### Table of minimum direct gaps for crystals of space group R3 that contain oxygen

The table lists the calculated minimum direct gaps of 16 crystals of space group R3 that contain oxygen, obtained with HSE06@PBE in GPAW 26.7.0. The calculations use structures relaxed earlier with PBE. Unlike the other quantities, the mean atomic mass is taken from the formula rather than calculated.

```
crystal     mean atomic mass (u)  minimum direct gap (eV)
MgTeO                       56.0                      1.0
MgZn3Cd2O6                  45.1                      2.1
CaCdSn2O6                   48.6                      3.3
In3BiO6                     64.9                      3.4
Cd2SiGeO6                   42.2                      3.4
GaIn2BiO6                   60.4                      3.5
KLiTaNbO6                   41.6                      4.5
LiNbWO6                     42.2                      4.6
Li2NbSbO6                   32.5                      4.8
Sn3PO4F3                    46.2                      5.0
Mg2SiSnO6                   29.1                      5.1
MgHf2CdO6                   59.0                      5.2
Al3GaO6                     24.7                      6.3
Y3AlO6                      39.0                      6.4
Li7TaO6                     23.3                      6.5
YAl3O6                      26.6                      6.7
```

A higher mean atomic mass tends to go with a smaller minimum direct gap. MgHf2CdO6 departs from this: its mean atomic mass is higher than that of Cd2SiGeO6 (59.0 u against 42.2 u), yet its minimum direct gap is larger (5.2 eV against 3.4 eV). Averaged over the 3 crystals that contain aluminium, the minimum direct gap is 6.5 eV, compared with 4.0 eV for the rest.

The calculations do not establish whether all of these crystals can be made, and some of them exist only on paper.